The table lists the defect formation energy and maximum shift of a host atom of 16 point defects in crystals that contain tantalum, calculated with PBEsol in VASP.

\begin{tabular}{lrrrr}
\hline
crystal & crystal structure & defect & defect formation energy (eV) & max. shift of a host atom (Å) \\
\hline
Ta3NbO10 & P1 & Ta vacancy (site 1 of 3), cell of 27 atoms & 13.26 & 1.73 \\
K3Ta2NbB2O12 & Amm2 & B interstitial, cell of 41 atoms & 2.99 & 0.69 \\
Ta2Nb3WC3N3 & P31m & N interstitial, cell of 37 atoms & 3.02 & 0.65 \\
TaNbO5 & Pm & O vacancy (site 5 of 5), cell of 27 atoms & 5.98 & 0.35 \\
TaNbMoP3 & P3m1 & P interstitial, +1\% biaxial strain in the (0001) plane, cell of 25 atoms & 3.83 & 0.25 \\
LuScTa2O8 & P2 & Lu-on-Ta antisite (site 1 of 2), cell of 24 atoms & 3.88 & 0.23 \\
Ta3Ni2Si & Fd-3m & Ta-on-Ni antisite, cell of 24 atoms & 1.94 & 0.13 \\
Ti2Ta2C3 & R3m & C vacancy (site 3 of 3), cell of 27 atoms & 0.73 & 0.11 \\
TaVN2 & P-6 & V vacancy (site 3 of 3), cell of 35 atoms & 4.17 & 0.11 \\
TaFe2 & cubic Laves & Ta-on-Fe antisite, cell of 24 atoms & 1.71 & 0.08 \\
TaAs & WC type & As vacancy, cell of 35 atoms & 4.27 & 0.07 \\
Ti3TaAl8 & Imm2 & Ti vacancy (site 3 of 3), cell of 23 atoms & 2.07 & 0.06 \\
Ta4NbC5 & R-3m & C vacancy (site 3 of 3), cell of 39 atoms & 0.62 & 0.04 \\
Ta3Nb & Fm-3m & Nb-on-Ta antisite (next to 4 Nb and 4 Ta), cell of 32 atoms & -0.03 & 0.02 \\
TiTaAl4 & Imma & Ti-on-Ta antisite, cell of 24 atoms & -0.71 & 0.02 \\
TaNb2N3 & R32 & Ta-on-Nb antisite, −1\% biaxial strain in the (0001) plane, cell of 24 atoms & 0.03 & 0.01 \\
\hline
\end{tabular}

The maximum shift of a host atom of the Ta vacancy in Ta3NbO10, 1.73 Å, is the maximum of the set. The minimum, 0.01 Å, belongs to the Ta-on-Nb antisite in TaNb2N3. In most cases the defect formation energy is higher where the maximum shift of a host atom is larger. For the B interstitial in K3Ta2NbB2O12 and the As vacancy in TaAs the trend does not hold: the B interstitial in K3Ta2NbB2O12 has the larger maximum shift of a host atom (0.69 Å, 0.07 Å for the As vacancy in TaAs), and its defect formation energy of 2.99 eV is lower than the 4.27 eV of the As vacancy in TaAs. The 4 crystals that contain oxygen have a mean maximum shift of a host atom of 0.75 Å, against 0.13 Å for the remainder.